Table of effective hole mass, formation energy, minimum direct gap and shear modulus for crystals of 5 elements

In this exercise we look at 8 crystals of 5 elements. Their effective hole mass, formation energy, minimum direct gap and shear modulus were calculated with PBEsol, using the unnamed code, and are listed in the table.

| crystal | structure | hole mass (mₑ) | formation energy (eV/atom) | minimum direct gap (eV) | shear modulus (GPa) |
|---|---|---|---|---|---|
| ScInSiGeO7 | P1 | 2.0 | -2.4553 | 3.3 | 54.52 |
| AlGaCu2Te2Se2 | C2 | 0.2 | -0.3724 | 0.4 | 27.53 |
| MgScGaSnN4 | Pm | 0.7 | -0.7338 | 1.2 | 56.97 |
| BaSrZn2S2O2 | Amm2 | 0.6 | -1.8532 | 2.4 | 39.78 |
| AlGa4InAs2P4 | Cm | 0.2 | -0.3575 | 1.2 | 44.27 |
| Sc4Al2GaInN8 | P2/m | 0.3 | -1.2460 | 0.8 | 149.96 |
| SrZrTiPbO6 | Pmm2 | 0.6 | -2.8680 | 2.8 | 38.62 |
| BaScBO3F2 | P-62c | 4.1 | -3.3434 | 5.4 | 32.20 |

The shear modulus and the formation energy show no clear relation in this table.